### Calculated mean nearest-neighbour distance, Young's modulus and Debye temperature of crystals that contain yttrium

SevenNet was used with SevenNet-0 to calculate the mean nearest-neighbour distance, Young's modulus and Debye temperature of 19 crystals that contain yttrium. The table gives the results.

```
crystal,structure,mean nearest-neighbour distance (Å),Young's modulus (GPa),elastic Debye temperature (K)
YZrPt2,Amm2,2.85,61.1,169.3
Lu2YBi3O9,P31m,2.30,56.8,203.4
Na3Y3Se5S,Cm,2.87,51.1,248.5
La5YO9,P3m1,2.40,66.8,258.4
YNiSb,half-Heusler,2.76,87.0,259.9
LuY2Bi3O9,P31m,2.31,86.8,264.3
YBiO3,P3m1,2.33,91.4,284.2
La2YCu3O6,C2/m,1.96,69.2,284.5
La2LuYO6,Pm,2.26,93.1,304.1
YGaN2,P-4m2,2.10,94.2,352.8
KYF4,R-3m,2.32,67.6,362.0
Y2O3,P-3m1,2.29,103.0,367.8
Y3InP2N2,P4/mmm,2.65,134.4,396.5
Y3ScZrHfO10,Cm,2.12,130.5,418.8
LuYO2F2,R3m,2.29,163.5,420.5
YScTaNbO8,C2,1.97,149.4,439.9
YGa3O6,R3,1.98,160.9,479.0
YScAl2In2N6,P3m1,2.23,181.4,497.6
Y2TiNiO6,P2_1/c,2.04,176.7,517.1
```

For Na3Y3Se5S, the mean nearest-neighbour distance is 2.87 Å. No other crystal here reaches that. At the other end stands La2YCu3O6, with 1.96 Å. Where the mean nearest-neighbour distance is larger, the Debye temperature is mostly lower. LuYO2F2 is an exception. Its mean nearest-neighbour distance is larger than that of La2YCu3O6, 2.29 Å against 1.96 Å. Yet its Debye temperature is higher, 420.5 K against 284.5 K. The tendency fails for Y3InP2N2 and Lu2YBi3O9 too. With 2.65 Å against 2.30 Å, Y3InP2N2 has the larger mean nearest-neighbour distance. Its Debye temperature, 396.5 K, is higher than the 203.4 K found for Lu2YBi3O9. Lu2YBi3O9 and Y2O3 have nearly the same mean nearest-neighbour distance, 2.30 Å and 2.29 Å. Their Debye temperature differs clearly, 203.4 K against 367.8 K.